Using PET-MAD-S 1.6 in UPET, the elastic constant C13 and transverse speed of sound were calculated for 6 crystals that contain carbon, and the results are tabulated below.

| crystal | structure | C13 (GPa) | transverse speed of sound (km/s) |
|---|---|---|---|
| ZrHfC2 | P4/mmm | 80.66 | 4.180 |
| TiNbAlC | P-6m2 | 96.07 | 4.768 |
| Zr3HfCN3 | R3m | 126.34 | 4.085 |
| ZrTa2SiC4 | P3m1 | 142.96 | 3.257 |
| HfNbC2 | P-6m2 | 161.02 | 3.516 |
| Nb5CN4 | R-3m | 235.31 | 3.330 |

The elastic constant C13 and the transverse speed of sound broadly run in opposite directions: crystals with a higher elastic constant C13 generally have a lower transverse speed of sound. Compare TiNbAlC with ZrHfC2: the elastic constant C13 is 96.07 GPa against 80.66 GPa, so higher for TiNbAlC, while the transverse speed of sound of TiNbAlC is higher, 4.768 km/s against 4.180 km/s.